**Table of band gaps for crystals that contain nitrogen**

We ran PBEsol calculations in Quantum ESPRESSO 7.5 for 15 crystals that contain nitrogen. The table shows the resulting band gaps. The crystal structures were relaxed beforehand with another method, LDA. Note the difference: the mean atomic mass is not computed. It is fixed by the formula.

| crystal | structure | mean atomic mass (u) | band gap (eV) |
|---|---|---|---|
| MgSiN2 | Pna2_1 | 20.1 | 4.248 |
| Mg2SiGeN4 | Pc | 25.7 | 3.604 |
| GaAlN2 | P3m1 | 31.2 | 2.984 |
| MgGeN2 | Pna2_1 | 31.2 | 2.949 |
| ZnGeN2 | Pna2_1 | 41.5 | 1.984 |
| ScIn5N6 | P31m | 58.6 | 0.721 |
| YScAlN3 | Imm2 | 33.8 | 0.441 |
| AlIn3N4 | Cm | 53.4 | 0.413 |
| Sc6InN7 | Immm | 34.5 | 0.285 |
| Nb8C5N | Cmmm | 58.4 | 0.000 |
| WMoN2 | Cm | 77.0 | 0.000 |
| Nb8CN5 | C222 | 58.9 | 0.000 |
| Zr3MoN2 | Imm2 | 66.3 | 0.000 |
| TiCrCN | P4/mmm | 31.5 | 0.000 |
| MoN | P6_3/mmc | 55.0 | 0.000 |

Compare the band gap and mean atomic mass columns. Mostly, where the band gap is larger, the mean atomic mass is lower. Not all crystals follow it. ScIn5N6 has a larger band gap than TiCrCN, 0.721 eV versus 0.000 eV. Its mean atomic mass, however, is higher: 58.6 u versus 31.5 u. Take the 3 crystals that contain magnesium. On average, their band gap is 3.600 eV. The other crystals average 0.569 eV.

Some of these crystals are known only on paper. These calculations do not tell us which ones can be made.